## Computed shear modulus and minimum optical phonon frequency of selected crystals of space group C2/m that contain nitrogen

Listed are 9 crystals of space group C2/m that contain nitrogen with their shear modulus and minimum optical phonon frequency, as calculated by PET-OMAD-S in UPET.

| crystal | shear modulus (GPa) | min. optical phonon at Γ (cm⁻¹) |
|---|---|---|
| TiMo5N6 | 202.59 | 148.72 |
| HfMo5N6 | 187.57 | 119.12 |
| ZrMo5N6 | 184.98 | 142.26 |
| HfMoN2 | 164.26 | 94.15 |
| Ti5NbN6 | 153.43 | 101.54 |
| Hf3NbN4 | 151.48 | 73.90 |
| LuScN2 | 151.08 | 125.07 |
| Hf3Ti2MoN6 | 143.40 | -118.81 |
| Sc3B2N5 | 65.93 | -483.19 |

For TiMo5N6, a minimum optical phonon frequency of 148.72 cm⁻¹ is obtained, the highest in the table. The lowest, -483.19 cm⁻¹, is obtained for Sc3B2N5. On the whole, the shear modulus is higher where the minimum optical phonon frequency is higher, although the tendency is not strict. One departure from this is found for LuScN2 compared with HfMoN2. The minimum optical phonon frequency is higher for LuScN2 (125.07 cm⁻¹ against 94.15 cm⁻¹), but the shear modulus is lower (151.08 GPa against 164.26 GPa).

In the table of phonon frequencies, negative values are used to denote imaginary frequencies. Where these appear, the structure is not stable in this form.